## Crystals of two elements: volumes per atom

The volumes per atom given here for 11 crystals of two elements are computed values. They come from PBE calculations carried out with the unnamed plane-wave code. The mean atomic mass in the table comes from the formula alone. No calculation was needed for it.

```
crystal   structure  volume per atom (Å³)  mean atomic mass (u)
InAs         P4/mmm                 23.02                    95
Ta2Tl        P6/mmm                 20.02                   189
TlRh2      fluorite                 19.99                   137
Tl2Ge         Pn-3m                 42.47                   160
HgOs3    Cu3Au type                 15.66                   193
Ag3Os         P-6m2                 17.41                   128
RbRu2     CdI2 type                 27.12                    96
WF3           Fm-3m                  9.89                    60
Si2Se         Pn-3m                 30.16                    45
ScSi5         P-4m2                 22.74                    31
WSe       rock salt                 17.89                   131
```

Of all crystals listed, Tl2Ge has the largest volume per atom (42.47 Å³). WF3 has the smallest volume per atom (9.89 Å³). No clear trend links the mean atomic mass to the volume per atom here. The volumes in this study come from PBE, which usually overestimates them slightly. The densities are therefore expected to be slightly too low.